## Table of minimum direct gap, mean nearest-neighbour distance and electron affinity for films with (010) faces that contain oxygen

The values of minimum direct gap, mean nearest-neighbour distance and electron affinity shown here for 9 films with (010) faces that contain oxygen come from r2SCAN+D3(BJ)-ATM calculations carried out in the unnamed plane-wave code.

| crystal | crystal structure | film | minimum direct gap (eV) | mean nearest-neighbour distance (Å) | electron affinity (eV) |
|---|---|---|---|---|---|
| SrCa4O5(010) | C2/m | 5.1 Å | 1.83 | 2.313 | 1.456 |
| YNbO4(010) | C2/c | 16.4 Å | 3.91 | 1.935 | 3.571 |
| Ta2O5(010) | Cmmm | 19.5 Å | 2.46 | 1.927 | 4.468 |
| TaNO(010) | P2_1/c | 5.1 Å | 0.96 | 1.917 | 2.302 |
| ScIn2Cu3O6(010) | C2/m | 9.8 Å | 0.86 | 1.889 | 3.479 |
| NbGaO4(010) | P2/c | 11.1 Å | 3.17 | 1.886 | 4.542 |
| TaNbO5(010) | P2_1/m | 9.6 Å | 2.62 | 1.871 | 3.911 |
| SiGeO4(010) | P2_1/c | 4.4 Å | 3.98 | 1.731 | 5.096 |
| NbVO5(010) | Cm | 7.4 Å | 2.41 | 1.727 | 4.967 |

In this set, NbVO5(010) has the smallest mean nearest-neighbour distance, at 1.727 Å, and SrCa4O5(010) the largest mean nearest-neighbour distance, at 2.313 Å. Crystals with a larger electron affinity mostly show a smaller mean nearest-neighbour distance, with some exceptions. This does not hold for YNbO4(010) and TaNO(010). The electron affinity of YNbO4(010) is larger (3.571 eV against 2.302 eV), but its mean nearest-neighbour distance of 1.935 Å is larger than the 1.917 Å of TaNO(010). Ta2O5(010) and ScIn2Cu3O6(010) go against the tendency as well. With 4.468 eV, Ta2O5(010) has the larger electron affinity (the figure for ScIn2Cu3O6(010) is 3.479 eV), but at 1.927 Å its mean nearest-neighbour distance is larger than that of ScIn2Cu3O6(010), 1.889 Å.